### Computed distance to the site's neighbours, change in volume per atom, maximum gap near the Fermi level and maximum atomic spin moment of point defects in crystals that contain sulfur

Using VASP and r2SCAN+rVV10, we determined the distance to the site's neighbours, change in volume per atom, maximum gap near the Fermi level and maximum atomic spin moment of 6 point defects in crystals that contain sulfur. The table summarizes these results.

```
crystal  crystal structure                      defect  mean distance to neighbours (Å)  change in volume (%)  max. gap near the Fermi level (eV)  max. spin moment of an atom (μB)
SnS2             CdI2 type  Ru-doped, cell of 27 atoms                            2.401                -2.061                                 1.0                               1.3
Ge4Se3S                 Pm                    6.25% Al                            2.462                -0.960                                 0.5                               0.2
HfS2             CdI2 type  Au-doped, cell of 27 atoms                            2.533                -0.299                                 0.4                               0.2
ZrS2             CdI2 type  Ag-doped, cell of 27 atoms                            2.563                -1.262                                 0.8                               0.2
SnPS3                  R-3  Ga-doped, cell of 30 atoms                            2.729                -1.461                                 0.6                               0.3
MnPS3                 C2/m  Sn-doped, cell of 30 atoms                            2.847                 3.771                                 1.3                               4.4
```

The data showed a general tendency for the maximum atomic spin moment to be larger where the maximum gap near the Fermi level was larger. Against this tendency, the maximum gap near the Fermi level of Ag-doped ZrS2 (0.8 eV) exceeded that of Ga-doped SnPS3 (0.6 eV), while the maximum atomic spin moment of Ag-doped ZrS2, at 0.2 μB, was smaller than that of Ga-doped SnPS3, at 0.3 μB. The extremes of the maximum gap near the Fermi level were 1.3 eV for Sn-doped MnPS3 and 0.4 eV for Au-doped HfS2.